Table of effective hole mass and minimum direct gap for crystals of three elements

None of the values in this table are measured. The effective hole mass and minimum direct gap of these 14 crystals of three elements come from PBE calculations carried out in GPAW with local orbitals. One column is not a result of the calculations at all: the mean atomic mass is given by the formula.

```
crystal    structure  hole mass (mₑ)  minimum direct gap (eV)  mean atomic mass (u)
Cd5Pb3Te8         Cm           0.669                      1.2                 137.8
Cd4Te3Se        P3m1           0.139                      0.3                 113.9
Zn3Cd5Te8         Cm           0.164                      0.7                 111.2
Zn5Te3Se2         Cm           0.190                      0.9                  86.8
Al3InSb4        Amm2           0.113                      0.7                  85.4
WPbO4         P2_1/c           0.760                      2.5                  75.8
Bi3PO7           P-1           1.571                      2.2                  70.0
MgSn5O6           Cm           1.023                      1.7                  59.5
HfTiS4            Pc           0.460                      0.6                  59.1
Ta3SbO10          Pm           2.404                      2.0                  58.9
TiSn3S8         R-3m           0.915                      0.6                  55.0
SnTeO4          Cmmm           0.595                      1.6                  51.7
SiSnC2          P3m1           0.455                      2.0                  42.7
Y2TiO5          Cmcm           1.546                      3.2                  38.2
```

Of all the crystals listed, Y2TiO5 has the largest minimum direct gap (3.2 eV) and Cd4Te3Se the smallest (0.3 eV). On the whole, minimum direct gap and effective hole mass move in the same direction here. Crystals with a larger minimum direct gap mostly show a larger effective hole mass.

A counterexample is SiSnC2, which has a larger minimum direct gap than TiSn3S8 (2.0 eV against 0.6 eV) and still an effective hole mass that is smaller (0.455 mₑ against 0.915 mₑ). Look also at WPbO4 and Ta3SbO10. The minimum direct gap is larger for WPbO4, with 2.5 eV against 2.0 eV for Ta3SbO10. The effective hole mass of WPbO4, however, is smaller: 0.760 mₑ for WPbO4 against 2.404 mₑ for Ta3SbO10. Averaged over the 6 crystals that contain oxygen, the minimum direct gap is 2.2 eV, compared with 0.9 eV for the remaining ones.